**Table of ionisation energy and band gap, films that contain gallium**

The table lists 17 films that contain gallium with their ionisation energy and band gap, calculated with r2SCAN in VASP. Relaxation of the structures had been done with PBE in advance.

| crystal | crystal structure | film | ionisation energy (eV) | band gap (eV) |
|---|---|---|---|---|
| Al5GaSb6(010) | Cm | 6.6 Å | 5.0 | 0.248 |
| GaIn3Sb4(010) | Cm | 6.9 Å | 4.8 | 0.438 |
| Ga5Sb2As2P(100) | Imm2 | 6.3 Å | 5.1 | 0.537 |
| Ga5As3P2(11-20) | R3m | 6.0 Å | 5.4 | 0.634 |
| Ga3Sb2As(100) | Imm2 | 8.6 Å | 4.9 | 0.933 |
| Al2GaSb3(11-20) | P3m1 | 8.8 Å | 5.0 | 0.974 |
| AlGa2In3N6(10-10) | P31m | 10.1 Å | 5.6 | 1.108 |
| AlGaSbAs(11-20) | P3m1 | 8.4 Å | 5.2 | 1.276 |
| Ga5As4P(11-20) | R3m | 8.1 Å | 5.3 | 1.373 |
| GaInAs2(11-20) | P3m1 | 8.4 Å | 5.4 | 1.425 |
| GaInSbP(11-20) | P3m1 | 4.3 Å | 5.5 | 1.648 |
| Al2GaB3P3N3(10-10) | P31m | 4.8 Å | 5.6 | 1.773 |
| LiGaO2(110) | P4/mmm | 4.2 Å | 6.1 | 1.801 |
| AlGa2InP4(010) | Cm | 9.9 Å | 5.7 | 1.806 |
| AlGaInP3(010) | Imm2 | 4.0 Å | 5.7 | 1.995 |
| GaCuSeS(010) | Cc | 3.9 Å | 5.8 | 2.261 |
| GaAlN2(010) | Cm | 7.9 Å | 6.0 | 2.542 |

The highest ionisation energy in the table is found for LiGaO2(110) (6.1 eV), the lowest for GaIn3Sb4(010) (4.8 eV). As a rule, the band gap rises with the ionisation energy in this table. AlGa2In3N6(10-10) and GaInAs2(11-20) run against this. AlGa2In3N6(10-10) has the higher ionisation energy (5.6 eV against 5.4 eV), but its band gap, 1.108 eV, is smaller than the 1.425 eV of GaInAs2(11-20). Split by whether they contain antimony, the crystals give mean ionisation energies of 5.1 eV (7 crystals) and 5.7 eV (the rest).